We calculated the maximum atomic spin moment and distance to the site's neighbours of 9 point defects in crystals that contain zinc. The method was r2SCAN, and the program was the unnamed code. The results fill the table below.

| crystal | crystal structure | defect | max. spin moment of an atom (μB) | mean distance to neighbours (Å) |
|---|---|---|---|---|
| ZnH2O2 | – | Ni-doped, sheet, cell of 45 atoms | 1.68 | 2.07 |
| MgZn3O4 | P3m1 | N-doped, cell of 32 atoms | 0.43 | 1.97 |
| ZnSe | wurtzite | Mn-doped, cell of 36 atoms | 4.41 | 2.52 |
| MgZn5O6 | Cm | Cu-doped, cell of 36 atoms | 0.66 | 1.98 |
| Mg2Zn2HgSe5 | I-4m2 | As-doped, cell of 50 atoms | 0.29 | 2.56 |
| Cu2ZnSnSe4 | I-4 | 12.5% Cr | 2.93 | 2.41 |
| ZnTe | wurtzite | 25% Fe | 3.50 | 2.65 |
| NaZnAs | P4/nmm | Pb-doped, cell of 24 atoms | 0.01 | 2.84 |
| ZnO | wurtzite | Co-doped, cell of 48 atoms | 2.51 | 1.98 |

Mn-doped ZnSe has the largest maximum atomic spin moment in the table, at 4.41 μB. Pb-doped NaZnAs has the smallest, at 0.01 μB. Does the distance to the site's neighbours follow the maximum atomic spin moment here? Not in any clear way. On average, the maximum atomic spin moment is 0.46 μB for the 3 crystals that contain magnesium, and 2.51 μB for the others.